Below are 10 point defects in crystals that contain lead. For each, the outward shift of the neighbours, maximum shift of a host atom and defect formation energy were calculated with MACE-MPA-0, using MACE.

| crystal | crystal structure | defect | mean outward shift of neighbours (Å) | max. shift of a host atom (Å) | defect formation energy (eV) |
|---|---|---|---|---|---|
| CdPbTe2 | R-3m | Cd vacancy, cell of 27 atoms | 0.07 | 0.114 | 1.296 |
| CaRuPb2O6 | R-3 | Ca-on-Pb antisite, cell of 30 atoms | −0.04 | 0.092 | −3.699 |
| Pd3Pb2As | R-3m | As vacancy, cell of 23 atoms | 0.04 | 0.158 | 1.488 |
| Pb4Se3S | P4/mmm | Se-on-Pb antisite (next to 4 S and 2 Se), cell of 32 atoms | −0.05 | 0.408 | 2.682 |
| SnPbSe2 | P4/mmm | Se-on-Pb antisite, cell of 32 atoms | −0.17 | 0.297 | 2.392 |
| Ti4HgPbC2 | P-6m2 | Ti vacancy (site 2 of 2), cell of 31 atoms | 0.10 | 0.098 | 3.867 |
| Y2Pd2Pb | P4/mbm | Pd-on-Pb antisite, cell of 30 atoms | −0.07 | 0.130 | 0.117 |
| SnPbO3 | R3c | Pb-on-Sn antisite, cell of 30 atoms | 0.08 | 0.116 | 2.457 |
| BaTi2PbO6 | Imm2 | Ti vacancy, cell of 29 atoms | 0.28 | 1.104 | 12.237 |
| Ti4PbP6O24 | R-3 | Ti vacancy (site 2 of 2), cell of 34 atoms | 0.33 | 0.769 | 16.162 |

The defect formation energy and the outward shift of the neighbours tend to rise together. Where the defect formation energy is higher, the outward shift of the neighbours is mostly larger too. Not every pair follows this. The Se-on-Pb antisite in Pb4Se3S has a defect formation energy of 2.682 eV, and the Cd vacancy in CdPbTe2 one of 1.296 eV. The outward shift of the neighbours of the Se-on-Pb antisite in Pb4Se3S is smaller, however, at −0.05 Å compared with 0.07 Å.

The mean outward shift of the neighbours is 0.24 Å among the 3 crystals that contain titanium. It is −0.02 Å among all other entries. At the top of the range lies the Ti vacancy in Ti4PbP6O24, with an outward shift of the neighbours of 0.33 Å. At the bottom lies the Se-on-Pb antisite in SnPbSe2, with −0.17 Å. Each defect is neutral. Its energy is stated for atoms exchanged with the pure elements.